For 6 crystals that contain oxygen, the volume per atom, band gap and minimum optical phonon frequency were calculated at the PBEsol level using the unnamed code. The results are collected in the following table.

```
crystal             volume per atom (Å³)  band gap (eV)  min. optical phonon at Γ (cm⁻¹)
SrZn2O3 (Cmmm)                      13.7           0.39                           -118.0
SrLaZr2O6 (I-42m)                   13.7           0.00                           -103.3
KTaO3 (Cmmm)                        13.3           2.19                             47.7
TaIrO4 (Cmmm)                       11.2           0.00                             53.1
Ca3BPO3 (P6_3/mmc)                  16.1           2.45                             80.9
Sc4O (Pm-3m)                        18.1           0.00                            213.7
```

Knowing the volume per atom of a crystal in this table says little about its band gap. Negative entries in the phonon table are to be read as imaginary frequencies. An imaginary frequency indicates that the structure, as given, is not stable.